Calculation results for films with (010) faces, mean nearest-neighbour distance and minimum direct gap

The table covers 10 films with (010) faces. Its columns give the mean nearest-neighbour distance and minimum direct gap. Every value comes from a calculation with r2SCAN in VASP 6.6.1.

\begin{tabular}{lrrrr}
\hline
crystal & crystal structure & film & mean nearest-neighbour distance (Å) & minimum direct gap (eV) \\
\hline
ZrTiO4(010) & P2\_1/m & 7.7 Å & 1.862 & 4.233 \\
ZnWO4(010) & P2/c & 11.4 Å & 1.865 & 3.555 \\
Y2O3(010) & Pccn & 12.1 Å & 2.128 & 2.845 \\
ScAlN2(010) & Cm & 5.1 Å & 1.884 & 2.405 \\
TiGeO4(010) & Cmmm & 6.4 Å & 1.844 & 2.211 \\
ZnInAgTe3(010) & Cm & 6.7 Å & 2.663 & 1.349 \\
CuAgS(010) & Cmcm & 10.1 Å & 2.267 & 1.108 \\
CdP2(010) & Pna2\_1 & 8.2 Å & 2.313 & 1.041 \\
GaAlSb2(010) & Pmc2\_1 & 22.5 Å & 2.651 & 0.905 \\
Sc4AlN5(010) & Immm & 6.7 Å & 2.160 & 0.858 \\
\hline
\end{tabular}

For ZnInAgTe3(010), the mean nearest-neighbour distance is 2.663 Å. No other crystal here reaches that. At the other end stands TiGeO4(010), with 1.844 Å. Where the mean nearest-neighbour distance is larger, the minimum direct gap is mostly smaller. ZnInAgTe3(010) is an exception. Its mean nearest-neighbour distance is larger than that of Sc4AlN5(010), 2.663 Å against 2.160 Å. Yet its minimum direct gap is larger, 1.349 eV against 0.858 eV. Compare ZrTiO4(010) and ScAlN2(010). Their mean nearest-neighbour distance is close, at 1.862 Å and 1.884 Å. Their minimum direct gap is far apart, at 4.233 eV and 2.405 eV.